Results for crystals of space group Amm2: lattice parameter c, lattice parameter b, lattice thermal conductivity at 300 K and volume per atom

For 7 crystals of space group Amm2, I calculated the lattice parameter c, lattice parameter b, lattice thermal conductivity at 300 K and volume per atom with PET-OMat-S in UPET, and the results are in the table below.

| crystal | c (Å) | b (Å) | lattice thermal conductivity at 300 K (W/(m K)) | volume per atom (Å³) |
|---|---|---|---|---|
| Al3InP4 | 11.232 | 7.95 | 30.99 | 22.14 |
| AlGa2InP4 | 11.266 | 7.95 | 30.08 | 22.20 |
| Al2In2AsP3 | 11.576 | 8.15 | 23.64 | 24.11 |
| Al3InAs4 | 11.683 | 8.27 | 22.54 | 24.94 |
| AlGa2InAs4 | 11.736 | 8.29 | 16.50 | 25.16 |
| Al3InSb4 | 12.645 | 8.96 | 15.06 | 31.70 |
| AlGa2InSb4 | 12.649 | 8.95 | 11.44 | 31.68 |

The order by lattice parameter c is the exact reverse of the order by lattice thermal conductivity at 300 K, for every crystal. The highest lattice thermal conductivity at 300 K belongs to Al3InP4 (30.99 W/(m K)), while AlGa2InSb4 has the lowest (11.44 W/(m K)).